This table holds calculated values of the mean nearest-neighbour distance and density for 9 crystals of four elements. The calculations were done in VASP at the revTPSS level. The mean atomic mass follows from the formula and does not depend on the calculations.

\begin{tabular}{lrrrr}
\hline
crystal & structure & mean nearest-neighbour distance (Å) & density (g/cm³) & mean atomic mass (u) \\
\hline
Ca2MgP2O8 & R-3m & 1.70 & 3.4 & 22.6 \\
KTiSn2O6 & Amm2 & 2.02 & 3.5 & 42.0 \\
RbPbI2Br & Pmmm & 3.30 & 4.6 & 125.3 \\
SnPbSeS & P3m1 & 2.89 & 6.6 & 109.2 \\
TiNbAlMo & F-43m & 2.76 & 6.8 & 65.9 \\
ZnHgTeSe & Pmm2 & 2.58 & 6.9 & 118.1 \\
Nb2Fe2SbAs & P-4m2 & 2.50 & 8.5 & 82.4 \\
TiIr2WO8 & Pm & 1.95 & 9.4 & 62.0 \\
Pd3Pt2IrGe3 & Pm & 2.49 & 13.8 & 124.4 \\
\hline
\end{tabular}

There is a general tendency for the mean atomic mass to be higher in crystals whose mean nearest-neighbour distance is larger. Compare TiNbAlMo with Pd3Pt2IrGe3. Although the mean nearest-neighbour distance of TiNbAlMo (2.76 Å) is larger than that of Pd3Pt2IrGe3 (2.49 Å), the mean atomic mass of TiNbAlMo (65.9 u) is lower than that of Pd3Pt2IrGe3 (124.4 u). Although Nb2Fe2SbAs and Pd3Pt2IrGe3 share nearly the same mean nearest-neighbour distance, 2.50 Å and 2.49 Å, they differ clearly in mean atomic mass, which is 82.4 u for Nb2Fe2SbAs and 124.4 u for Pd3Pt2IrGe3.